# Crystals of space group C2/m that contain oxygen: calculated band gaps

The table lists the band gaps of 13 crystals of space group C2/m that contain oxygen, calculated with r2SCAN in VASP. Structure relaxation had been done separately with PBEsol. Unlike the other columns, the mean atomic mass is not calculated but taken from the formula.

| crystal | band gap (eV) | mean atomic mass (u) |
|---|---|---|
| HfO2 | 5.50 | 70.16 |
| HfSi3O8 | 4.12 | 32.56 |
| Zn2Al2GaInO8 | 3.18 | 35.52 |
| KCrO2 | 2.65 | 30.77 |
| NaCrO2 | 2.62 | 26.75 |
| LiCrO2 | 2.59 | 22.73 |
| V2ZnCdO7 | 2.47 | 35.61 |
| TaNbO5 | 2.28 | 50.55 |
| CrCo2CuO4 | 0.00 | 37.18 |
| Ti2TaNbO8 | 0.00 | 41.47 |
| Fe2N2O7 | 0.00 | 22.88 |
| Ru3PbO8 | 0.00 | 53.20 |
| TiO | 0.00 | 31.93 |

In this set, the mean atomic mass does not follow the band gap in any clear way. Replacing one element by the next in its group increases the band gap each time: LiCrO2 2.59 eV, NaCrO2 2.62 eV, KCrO2 2.65 eV.